**A table of density of states near the Fermi level and maximum atomic spin moment for point defects in crystals that contain palladium**

The table below lists the density of states near the Fermi level and maximum atomic spin moment of 14 point defects in crystals that contain palladium, all calculated with PBEsol in VASP.

<table>
<tr><th>crystal</th><th>crystal structure</th><th>defect</th><th>DOS within 0.4 eV of the Fermi level (states/eV per atom)</th><th>max. spin moment of an atom (μB)</th></tr>
<tr><td>MnPd</td><td>CsCl type</td><td>Zn-doped, cell of 32 atoms</td><td>0.64</td><td>3.77</td></tr>
<tr><td>MnInPd2Rh2</td><td>Pm</td><td>12.5% Au</td><td>0.88</td><td>3.58</td></tr>
<tr><td>MnPdGe</td><td>P-62m</td><td>Co-doped, cell of 27 atoms</td><td>0.50</td><td>3.46</td></tr>
<tr><td>FePd3</td><td>Cu3Au type</td><td>Pd-on-Fe antisite, cell of 32 atoms</td><td>1.01</td><td>3.26</td></tr>
<tr><td>FePd</td><td>R-3m</td><td>12.5% Ni</td><td>0.94</td><td>2.81</td></tr>
<tr><td>Fe2CoPd</td><td>P4/mmm</td><td>Al-doped, cell of 32 atoms</td><td>0.83</td><td>2.80</td></tr>
<tr><td>Fe5Co4Pd</td><td>P4/mmm</td><td>25% Ru</td><td>1.03</td><td>2.77</td></tr>
<tr><td>Fe3Co5Pd2</td><td>P3m1</td><td>11.1% Cu</td><td>1.16</td><td>2.69</td></tr>
<tr><td>Fe12PdPt3</td><td>I4/mmm</td><td>Pt vacancy (site 1 of 2), cell of 31 atoms</td><td>1.17</td><td>2.65</td></tr>
<tr><td>CoNi3Pd4</td><td>R-3m</td><td>Ni-on-Co antisite, cell of 32 atoms</td><td>1.42</td><td>1.97</td></tr>
<tr><td>CuPd</td><td>CsCl type</td><td>Co-doped, cell of 32 atoms</td><td>0.92</td><td>1.94</td></tr>
<tr><td>Co2Pd</td><td>CdI2 type</td><td>25% Ga, −1% biaxial strain in the (0001) plane</td><td>0.94</td><td>1.75</td></tr>
<tr><td>Pd3Ru</td><td>P6_3/mmc</td><td>Pd-on-Ru antisite, cell of 24 atoms</td><td>1.52</td><td>1.08</td></tr>
<tr><td>NiPd</td><td>C2/m</td><td>12.5% Ag</td><td>1.41</td><td>0.80</td></tr>
</table>

The table shows an opposing tendency: a larger maximum atomic spin moment usually goes with a lower density of states near the Fermi level. Compare Fe5Co4Pd with 25% Ru with Co-doped CuPd. The maximum atomic spin moment is larger for Fe5Co4Pd with 25% Ru, 2.77 μB against 1.94 μB, and still the density of states near the Fermi level of Fe5Co4Pd with 25% Ru is higher: 1.03 states/eV per atom against 0.92 states/eV per atom. Among the crystals, 3 contain manganese. Their mean density of states near the Fermi level is 0.67 states/eV per atom, against 1.12 states/eV per atom for all the others. The Pd-on-Ru antisite in Pd3Ru has the highest density of states near the Fermi level in the table, 1.52 states/eV per atom, while Co-doped MnPdGe has the lowest, 0.50 states/eV per atom.